Mean nearest-neighbour distance, density and formation energy for a set of crystals that contain rubidium

Below are 19 crystals that contain rubidium. Their mean nearest-neighbour distance, density and formation energy come from MACE-MPA-0 calculations run in MACE 0.3.16. Unlike the other columns, the mean atomic mass comes from the formula, not from the calculations.

```json
[
  {"crystal": "RbCa2Nb3O10 (P4/mmm)", "mean atomic mass (u)": 38, "mean nearest-neighbour distance (Å)": 2.09, "density (g/cm³)": 4.18, "formation energy (eV/atom)": -2.85},
  {"crystal": "RbLiTa2O6 (Amm2)", "mean atomic mass (u)": 55, "mean nearest-neighbour distance (Å)": 2.03, "density (g/cm³)": 6.93, "formation energy (eV/atom)": -2.75},
  {"crystal": "RbScTa2O6 (I-42m)", "mean atomic mass (u)": 59, "mean nearest-neighbour distance (Å)": 2.13, "density (g/cm³)": 7.73, "formation energy (eV/atom)": -2.67},
  {"crystal": "RbKNb2O6 (Pma2)", "mean atomic mass (u)": 41, "mean nearest-neighbour distance (Å)": 2.10, "density (g/cm³)": 4.03, "formation energy (eV/atom)": -2.56},
  {"crystal": "RbKNb2O6 (P4mm)", "mean atomic mass (u)": 41, "mean nearest-neighbour distance (Å)": 2.11, "density (g/cm³)": 4.02, "formation energy (eV/atom)": -2.56},
  {"crystal": "RbYSn2O6 (I-42m)", "mean atomic mass (u)": 51, "mean nearest-neighbour distance (Å)": 2.19, "density (g/cm³)": 6.24, "formation energy (eV/atom)": -2.14},
  {"crystal": "RbYSO (Pmm2)", "mean atomic mass (u)": 56, "mean nearest-neighbour distance (Å)": 2.46, "density (g/cm³)": 3.25, "formation energy (eV/atom)": -2.12},
  {"crystal": "RbScRu2O6 (I-42m)", "mean atomic mass (u)": 43, "mean nearest-neighbour distance (Å)": 2.08, "density (g/cm³)": 5.93, "formation energy (eV/atom)": -1.60},
  {"crystal": "Rb4SnO4 (P-1)", "mean atomic mass (u)": 58, "mean nearest-neighbour distance (Å)": 2.39, "density (g/cm³)": 4.05, "formation energy (eV/atom)": -1.59},
  {"crystal": "CsRbPb2Br6 (Pmn2_1)", "mean atomic mass (u)": 111, "mean nearest-neighbour distance (Å)": 3.14, "density (g/cm³)": 4.66, "formation energy (eV/atom)": -1.46},
  {"crystal": "CsRbAgSbCl6 (F-43m)", "mean atomic mass (u)": 66, "mean nearest-neighbour distance (Å)": 2.92, "density (g/cm³)": 3.44, "formation energy (eV/atom)": -1.40},
  {"crystal": "Rb4HfSe4 (P-43m)", "mean atomic mass (u)": 93, "mean nearest-neighbour distance (Å)": 2.98, "density (g/cm³)": 4.11, "formation energy (eV/atom)": -1.25},
  {"crystal": "RbAgIBr (R3m)", "mean atomic mass (u)": 100, "mean nearest-neighbour distance (Å)": 3.14, "density (g/cm³)": 4.64, "formation energy (eV/atom)": -1.03},
  {"crystal": "Rb3K3Ag2O2 (P-4m2)", "mean atomic mass (u)": 62, "mean nearest-neighbour distance (Å)": 2.94, "density (g/cm³)": 3.14, "formation energy (eV/atom)": -0.60},
  {"crystal": "RbK3Te4Se (R3m)", "mean atomic mass (u)": 88, "mean nearest-neighbour distance (Å)": 3.09, "density (g/cm³)": 3.22, "formation energy (eV/atom)": -0.58},
  {"crystal": "CsRbKScH6 (F-43m)", "mean atomic mass (u)": 31, "mean nearest-neighbour distance (Å)": 2.33, "density (g/cm³)": 2.57, "formation energy (eV/atom)": -0.34},
  {"crystal": "RbAu (CsCl type)", "mean atomic mass (u)": 141, "mean nearest-neighbour distance (Å)": 3.62, "density (g/cm³)": 6.43, "formation energy (eV/atom)": -0.29},
  {"crystal": "RbBi2 (cubic Laves)", "mean atomic mass (u)": 168, "mean nearest-neighbour distance (Å)": 3.63, "density (g/cm³)": 7.31, "formation energy (eV/atom)": -0.28},
  {"crystal": "Rb2PtC2 (P-3m1)", "mean atomic mass (u)": 78, "mean nearest-neighbour distance (Å)": 2.16, "density (g/cm³)": 5.00, "formation energy (eV/atom)": -0.13}
]
```

- As a tendency, the crystals with the larger mean nearest-neighbour distances are also those with the higher formation energies, with some exceptions.
- CsRbPb2Br6 and Rb2PtC2 go the other way. Although the mean nearest-neighbour distance of CsRbPb2Br6 is larger (3.14 Å versus 2.16 Å), its formation energy of -1.46 eV/atom is lower than the -0.13 eV/atom found for Rb2PtC2.
- A similar mean nearest-neighbour distance does not mean a similar formation energy: RbYSn2O6 and Rb2PtC2 have mean nearest-neighbour distances of 2.19 Å and 2.16 Å but formation energies of -2.14 eV/atom and -0.13 eV/atom.
- No crystal here has a formation energy above that of Rb2PtC2, which is -0.13 eV/atom, and none has one below that of RbCa2Nb3O10, which is -2.85 eV/atom.
- Averaged over the 10 crystals that contain oxygen, the formation energy is -2.14 eV/atom. Over the rest it is -0.75 eV/atom.